Table of gap between filled and empty levels and maximum atomic spin moment for point defects in crystals that contain sodium

The table lists gap between filled and empty levels and maximum atomic spin moment for 11 point defects in crystals that contain sodium. All values were calculated with PBE in SIESTA.

```
crystal,crystal structure,defect,gap between filled and empty levels (eV),max. spin moment of an atom (μB)
Na4Li2MnCl8,I4/mmm,"far pair of Br dopants, cell of 30 atoms",2.58,4.53
Na5MnO4,Pmn2_1,6.25% N,0.16,3.41
Ba3NaRu2O9,P6_3/mmc,"La-doped, cell of 30 atoms",0.00,1.22
KNaGeF6,F-43m,4.17% O,1.01,0.94
RbNaH2O2,Pm,"N-doped, +1% biaxial strain in the (001) plane, cell of 36 atoms",0.91,0.88
NaLiTa2O6,R3,"Ta vacancy (site 1 of 2), cell of 39 atoms",0.39,0.72
NaNbO3,R3c,"N-doped, cell of 30 atoms",0.00,0.70
Na2Te,Pnma,"P-doped, cell of 24 atoms",0.00,0.63
NaAlSi2O6,C2/c,"Na vacancy, cell of 39 atoms",0.00,0.16
KNaCl2,R-3m,"K vacancy, cell of 27 atoms",0.00,0.13
NaS2,I-42d,"Na vacancy (4-fold site), cell of 23 atoms",0.00,0.13
```

Where the gap between filled and empty levels is larger, the maximum atomic spin moment is usually larger too. The tendency fails for the Ta vacancy in NaLiTa2O6 and La-doped Ba3NaRu2O9. The gap between filled and empty levels is 0.39 eV for the Ta vacancy in NaLiTa2O6 and 0.00 eV for La-doped Ba3NaRu2O9. The maximum atomic spin moment is 0.72 μB for the Ta vacancy in NaLiTa2O6 and 1.22 μB for La-doped Ba3NaRu2O9, so that of the Ta vacancy in NaLiTa2O6 is smaller. Another departure from the tendency involves KNaGeF6 with 4.17% O and Na5MnO4 with 6.25% N. Of the two, KNaGeF6 with 4.17% O has the larger gap between filled and empty levels (1.01 eV versus 0.16 eV). Its maximum atomic spin moment is smaller, however, with 0.94 μB versus 3.41 μB for Na5MnO4 with 6.25% N.